Computed maximum zone-centre phonon frequency without LO shift and Debye temperature for crystals with the rock-salt structure

The table below lists the maximum zone-centre phonon frequency without LO shift and Debye temperature of 7 crystals with the rock-salt structure, as calculated with WC in GPAW 26.7.0. The mean atomic mass is included for reference. It is determined by the formula, not by the calculations.

| crystal | max. phonon at Γ, no LO shift (cm⁻¹) | elastic Debye temperature (K) | mean atomic mass (u) |
|---|---|---|---|
| PbS | 71.5 | 231.5 | 119.63 |
| LaS | 267.4 | 311.0 | 85.48 |
| CdO | 256.7 | 347.2 | 64.20 |
| InN | 273.8 | 499.3 | 64.41 |
| ZnO | 238.9 | 499.9 | 40.69 |
| TaC | 555.4 | 589.1 | 96.48 |
| ScN | 310.9 | 910.0 | 29.48 |

The data indicate that maximum zone-centre phonon frequency without LO shift and Debye temperature tend to increase together. A higher maximum zone-centre phonon frequency without LO shift is mostly accompanied by a higher Debye temperature. One exception is LaS, compared with ZnO. Although the maximum zone-centre phonon frequency without LO shift of LaS is higher (267.4 cm⁻¹ against 238.9 cm⁻¹), its Debye temperature (311.0 K) is lower than that of ZnO (499.9 K). Of the crystals in the table, ScN has the highest Debye temperature, at 910.0 K, and PbS has the lowest, at 231.5 K.